### Computed minimum optical phonon frequency and formation energy of crystals that contain nitrogen

Calculated minimum optical phonon frequency and formation energy are given here for 11 crystals that contain nitrogen. The method is MACE-MPA-0, and the program is MACE 0.3.16. The mean atomic mass is not a calculated result. It follows from the formula.

| crystal | min. optical phonon at Γ (cm⁻¹) | formation energy (eV/atom) | mean atomic mass (u) |
|---|---|---|---|
| NbAlN2 (P-3m1) | 149.5 | -1.01 | 37.0 |
| ScAlN2 (P4/mmm) | 120.7 | -1.43 | 25.0 |
| HfTaCN (P4/mmm) | 111.0 | -1.12 | 96.4 |
| ZrTiMoN3 (P3m1) | 101.3 | -1.22 | 46.2 |
| Zr4HfAlN6 (Pm) | 98.8 | -1.57 | 54.5 |
| TaSeN (P2_1/c) | 76.1 | -0.73 | 91.3 |
| InNO4 (P3_121) | 53.2 | -0.63 | 32.1 |
| Ti3Mo3CN5 (P3m1) | -102.2 | -0.93 | 42.8 |
| Cs2Zn3N2O (P6/mmm) | -113.0 | -0.05 | 63.2 |
| CrMoN2 (P4/mmm) | -167.2 | -0.26 | 44.0 |
| GaIn5As3N3 (P3m1) | -173.1 | 0.28 | 75.9 |

The formation energy and the minimum optical phonon frequency tend to move in opposite directions in this table. Compare NbAlN2 with Zr4HfAlN6. The formation energy of NbAlN2 is higher: -1.01 eV/atom against -1.57 eV/atom. The minimum optical phonon frequency of NbAlN2 is higher: 149.5 cm⁻¹ against 98.8 cm⁻¹.

Crystals that contain aluminium number 3. Their minimum optical phonon frequency averages 123.0 cm⁻¹. The rest average -26.7 cm⁻¹. At 149.5 cm⁻¹, NbAlN2 has the highest minimum optical phonon frequency in the table. At the other end stands GaIn5As3N3, with -173.1 cm⁻¹. Imaginary phonon frequencies are listed here as negative numbers. Where one appears, the structure is not stable in this form. These results say nothing about whether each crystal can be synthesized. Some of the crystals exist only on paper.